# Crystals of space group C2/m compared by density and mean nearest-neighbour distance

In this section we look at 13 crystals of space group C2/m, whose density and mean nearest-neighbour distance were calculated with PET-OMat-S+D3(BJ) in UPET 0.3.1 and are given in the table below. We should add that the mean atomic mass does not come from the calculations, since it is fixed by the chemical formula alone.

\begin{tabular}{lrrr}
\hline
crystal & density (g/cm³) & mean nearest-neighbour distance (Å) & mean atomic mass (u) \\
\hline
BiI3 & 5.766 & 3.09 & 147.4 \\
Bi4AsSe4Br & 7.561 & 2.88 & 130.7 \\
WSeS & 8.662 & 2.45 & 98.3 \\
InSe & 6.365 & 2.68 & 96.9 \\
Sb2Se3 & 5.966 & 2.66 & 96.1 \\
Sn3Se4S2 & 5.484 & 2.66 & 81.8 \\
SnSeS & 5.222 & 2.64 & 76.6 \\
InAuCl4 & 4.780 & 2.56 & 75.6 \\
GeP & 4.416 & 2.36 & 51.8 \\
YCl3 & 2.702 & 2.64 & 48.8 \\
In2Ge2O7 & 5.541 & 1.83 & 44.3 \\
Sc2AlInN4 & 5.496 & 2.16 & 36.0 \\
AlGaO3 & 4.703 & 1.81 & 28.9 \\
\hline
\end{tabular}

Of the crystals in the table, BiI3 has the largest mean nearest-neighbour distance, 3.09 Å, and AlGaO3 the smallest, 1.81 Å. We can see a general tendency here: where the mean atomic mass is higher, the mean nearest-neighbour distance is mostly larger as well. The tendency does not hold for WSeS and Sn3Se4S2. With a higher mean atomic mass (98.3 u against 81.8 u), WSeS still has a smaller mean nearest-neighbour distance (2.45 Å against 2.66 Å).